The table lists electron affinity, band gap and ionisation energy for 8 films with (010) faces. All values were calculated with LDA in GPAW. Before these calculations, all structures had been relaxed with HSE06.

```
crystal          crystal structure    film  electron affinity (eV)  band gap (eV)  ionisation energy (eV)
Ba2SrS3(010)                  Immm   9.3 Å                   2.478            2.0                   4.527
Ag2SnTe2Se(010)             Cmc2_1  20.1 Å                   4.949            0.2                   5.102
AlGa2As2P(010)                Imm2  11.9 Å                   4.452            0.9                   5.346
SrAgBiSe3(010)              P2_1/m  10.4 Å                   4.225            1.4                   5.613
CaAl2O4(010)                P2_1/m   9.4 Å                   1.670            4.0                   5.702
Sc2TeS2(010)                  Immm  10.1 Å                   4.573            1.2                   5.801
InAlN2(010)                 Pna2_1  10.0 Å                   4.527            1.3                   5.848
BaMgF4(010)                 Cmc2_1  21.9 Å                   1.786            6.4                   8.210
```

Ag2SnTe2Se(010) and CaAl2O4(010) mark the two ends of the range in electron affinity, with 4.949 eV and 1.670 eV. As a rule, the entries with a larger electron affinity are those with a smaller band gap. Compare Sc2TeS2(010) with AlGa2As2P(010). Sc2TeS2(010) has the larger electron affinity, 4.573 eV against 4.452 eV, and still its band gap of 1.2 eV is larger than the 0.9 eV of AlGa2As2P(010).